**Young's modulus and mean nearest-neighbour distance of crystals that contain niobium**

Young's modulus and mean nearest-neighbour distance of 18 crystals that contain niobium, from PET-OMAD-S calculations in UPET 0.3.1.

\begin{tabular}{lrr}
\hline
crystal & Young's modulus (GPa) & mean nearest-neighbour distance (Å) \\
\hline
HfNb2 (P-3m1) & 53.70 & 2.837 \\
KNbS2 (P6\_3/mmc) & 102.47 & 2.635 \\
Ti3NbGe4 (Pmmm) & 106.00 & 2.600 \\
NbSb2 (C2/m) & 161.16 & 2.840 \\
TaNbNi2 (P4/mmm) & 177.01 & 2.676 \\
NbPt (R-3m) & 180.77 & 2.824 \\
Nb5VAs2 (P-4m2) & 206.44 & 2.579 \\
Nb2AsP (Cm) & 218.82 & 2.537 \\
TaNb2VAs2P2 (Pmn2\_1) & 237.86 & 2.470 \\
TaNb2VAs2P2 (Pmm2) & 237.95 & 2.490 \\
Nb3Os (Pm-3n) & 240.67 & 2.634 \\
TiNbRu6 (P4/mmm) & 279.39 & 2.689 \\
TaNbC2 (Pmm2) & 310.05 & 2.251 \\
HfTiNb2C2N2 (P3m1) & 338.33 & 2.193 \\
Zr4NbN5 (R-3m) & 340.36 & 2.250 \\
Hf2TaNbC4 (I4/mmm) & 406.96 & 2.238 \\
Ta3Nb5N8 (Imm2) & 444.56 & 2.186 \\
TaNb3N4 (P-6m2) & 476.73 & 2.206 \\
\hline
\end{tabular}

Young's modulus tends to fall as mean nearest-neighbour distance rises in this table. TiNbRu6 and Nb5VAs2 go against this. TiNbRu6 has the larger mean nearest-neighbour distance (2.689 Å against 2.579 Å) but a higher Young's modulus (279.39 GPa against 206.44 GPa). Of all entries, NbSb2 has the largest mean nearest-neighbour distance and Ta3Nb5N8 the smallest mean nearest-neighbour distance, with 2.840 Å and 2.186 Å.